We calculated the density, bulk modulus and Young's modulus of 15 crystals of two elements. The method was PET-MAD-S 1.6, and the program was UPET 0.3.1. The results are in the table. The mean atomic mass was not a result of the calculations. It followed from the formula.

| crystal | density (g/cm³) | bulk modulus (GPa) | Young's modulus (GPa) | mean atomic mass (u) |
|---|---|---|---|---|
| SnSb7 (R-3) | 6.644 | 36.96 | 50.6 | 121.38 |
| HgS (zinc blende) | 7.386 | 53.73 | 32.6 | 116.33 |
| GaTe (rock salt) | 6.509 | 55.39 | 74.2 | 98.66 |
| Ag3Sn (Cu3Au type) | 9.667 | 71.25 | 46.6 | 110.58 |
| Si3Sn (P-4m2) | 3.588 | 72.32 | 104.7 | 50.74 |
| YAs (rock salt) | 5.519 | 75.44 | 128.2 | 81.91 |
| Nb3S4 (P6_3/m) | 4.937 | 85.40 | 130.8 | 58.14 |
| Sn5C3 (P-43m) | 6.475 | 88.52 | 105.8 | 78.70 |
| ScPd3 (Cu3Au type) | 9.637 | 135.58 | 160.2 | 91.05 |
| SiO2 (Fd-3m) | 1.968 | 147.81 | 143.8 | 20.03 |
| V3Pd2 (I4/mmm) | 8.729 | 166.92 | 146.5 | 73.13 |
| NbB2 (P6/mmm) | 6.800 | 198.18 | 381.0 | 38.18 |
| NbW4 (C2/m) | 16.830 | 208.58 | 274.9 | 165.65 |
| WMo (R-3m) | 14.270 | 215.79 | 97.9 | 139.90 |
| WN (wurtzite) | 13.869 | 261.48 | 222.1 | 98.92 |

The Young's modulus was highest for NbB2 (381.0 GPa) and lowest for HgS (32.6 GPa). A higher Young's modulus generally went with a higher bulk modulus. This was a tendency, not a strict rule. The tendency failed for ScPd3 and WMo. ScPd3 had a higher Young's modulus (160.2 GPa against 97.9 GPa). But its bulk modulus of 135.58 GPa was lower than the 215.79 GPa of WMo.